Calculations with PBE in CP2K gave the band gaps of 11 crystals of space group Cm shown in the table. Crystal structures were relaxed with PBEsol before these calculations. Mean atomic masses are obtained from the formulas and are independent of the calculations. Band gaps calculated with PBE are usually smaller than measured ones.

```
crystal    band gap (eV)  mean atomic mass (u)
Pt6Te5S             0.00                153.38
Hf3Ta5C5            0.00                115.41
GaInSb2             0.00                107.02
Sr5Re5Si6           0.00                 96.10
Al2GaSb3            0.67                 81.49
Ge4TeSeS2           0.25                 70.15
TiTa2VSi8           0.00                 57.12
ScIn3N4             0.79                 55.68
LiAgF2              0.94                 38.20
YAlGaN3             2.41                 37.94
YAl4InN6            2.25                 32.97
```

In most cases, the larger the band gap, the lower the mean atomic mass. One exception: band gap is 0.67 eV for Al2GaSb3 and 0.00 eV for TiTa2VSi8, while mean atomic mass is 81.49 u for Al2GaSb3 and 57.12 u for TiTa2VSi8, so the mean atomic mass of Al2GaSb3 is higher despite its larger band gap.